**Table of mean nearest-neighbour distance, density and minimum direct gap for crystals that contain bismuth**

The table lists mean nearest-neighbour distance, density and minimum direct gap for 9 crystals that contain bismuth, calculated with rev-vdW-DF2 in Quantum ESPRESSO 7.5.

```
crystal,structure,mean nearest-neighbour distance (Å),density (g/cm³),minimum direct gap (eV)
Bi2O3,Fd-3m,2.148,8.7,2.433
Bi2TeO2,R3m,2.575,8.8,0.414
GeBi2Se4,R3m,2.838,7.0,0.352
Cd2Bi2Se5,P-3m1,2.856,7.3,0.284
BiSbTe2Se,Cm,2.994,7.0,0.263
Bi4Sb2Se3,P-3m1,2.997,8.0,0.439
Pb4Bi4Te5Se5,Pm,3.037,7.8,0.513
Sn3Bi6Te11Se,Cm,3.082,7.3,0.385
Bi3SbTe6,Pm,3.087,7.3,0.200
```

In most cases a crystal with a higher density also has a larger minimum direct gap. Compared with GeBi2Se4, Bi3SbTe6 has the higher density (7.3 g/cm³ against 7.0 g/cm³), yet its minimum direct gap of 0.200 eV is smaller than the 0.352 eV of GeBi2Se4. For the 6 crystals that contain selenium, the minimum direct gap averages 0.373 eV. The remaining crystals average 1.016 eV. The minimum direct gap is largest for Bi2O3 (2.433 eV) and smallest for Bi3SbTe6 (0.200 eV).